Here you will find 14 crystals that contain strontium together with their net spin moment per atom and volume per atom. Every value comes from a PBE calculation run in VASP.

| crystal | structure | net moment per atom (μB) | volume per atom (Å³) |
|---|---|---|---|
| Sr2InNi2 | C2/c | 0.00 | 24.03 |
| Sr3Mg2Ni8Sn | C2/m | 0.00 | 18.93 |
| SrGaNi2Au | P4/nmm | 0.00 | 18.81 |
| SrAl9Fe2 | P6/mmm | 0.00 | 17.83 |
| Sr2Mn14In3 | R-3 | 0.01 | 17.74 |
| SrNi2P4 | Fddd | 0.00 | 16.96 |
| Sr3MgNi14 | R3m | 0.28 | 14.62 |
| SrCr9P5 | P6_3/mmc | 0.06 | 14.02 |
| Sr3CaSc2Ru2O12 | R3 | 0.30 | 12.83 |
| SrNbCrSnO6 | F-43m | 0.30 | 12.53 |
| Sr2Mn17C3 | R-3m | 0.21 | 12.49 |
| SrRuO3 | Imma | 0.39 | 12.45 |
| BaSrMn2O6 | Fm-3m | 0.60 | 11.82 |
| Sr5Co14C10 | Fmmm | 0.00 | 10.99 |

Crystals with a larger net spin moment per atom tend to have a smaller volume per atom, though not in every case. The trend does not hold for Sr3MgNi14 and Sr5Co14C10. Sr3MgNi14 has a larger net spin moment per atom than Sr5Co14C10 (0.28 μB and 0.00 μB). Its volume per atom of 14.62 Å³ is still larger than the 10.99 Å³ of Sr5Co14C10.

If you split the table, the 5 crystals that contain nickel come to a mean volume per atom of 18.67 Å³, compared with 13.63 Å³ for the rest. The volume per atom spans from 10.99 Å³ for Sr5Co14C10 up to 24.03 Å³ for Sr2InNi2.